The following table gives calculated mean nearest-neighbour distance, Young's modulus and minimum optical phonon frequency for 11 crystals of three elements. The calculations used SevenNet-l3i5+D3(BJ) and were carried out with SevenNet. Mean atomic masses are derived from the formulas and do not depend on the calculations.

```
crystal          mean nearest-neighbour distance (Å)  Young's modulus (GPa)  min. optical phonon at Γ (cm⁻¹)  mean atomic mass (u)
AlInO3 (R3m)                                  1.9464                  215.0                            175.0                 37.96
HfSiC2 (P3m1)                                 1.9461                  114.5                            138.7                 57.65
YScF6 (P-3m1)                                 2.1695                  112.1                             51.8                 30.98
Ca4PdS6 (R-3c)                                2.5700                   64.3                             25.8                 41.74
CsRbF2 (P4/mmm)                               3.0652                   24.9                            -35.6                 64.09
Sc4GeO8 (C2/m)                                1.9799                  134.3                             94.7                 29.27
Al3InO6 (R3)                                  1.9001                  282.8                            181.4                 29.18
YSc4N5 (C2/m)                                 2.2195                  329.6                            175.6                 33.88
GaIn3Se4 (P3m1)                               2.6098                   29.9                             16.4                 91.26
ZrHf3O8 (P1)                                  2.0816                  233.6                            117.5                 62.89
AlInO3 (Cm)                                   1.9035                  154.5                             91.3                 37.96
```

Values of the Young's modulus lie between 24.9 GPa, for CsRbF2, and 329.6 GPa, for YSc4N5. A higher Young's modulus goes, for most of the crystals, with a higher minimum optical phonon frequency. AlInO3 (Cm) and HfSiC2 run against the tendency: with a Young's modulus of 154.5 GPa against 114.5 GPa, AlInO3 (Cm) has the higher Young's modulus, whereas its minimum optical phonon frequency, 91.3 cm⁻¹ against 138.7 cm⁻¹, is lower. For the 5 crystals that contain oxygen, the Young's modulus averages 204.0 GPa. The other crystals average 112.5 GPa.

Phonon frequencies are listed with imaginary values shown as negative numbers. Any such value means that the structure, as given, is not stable.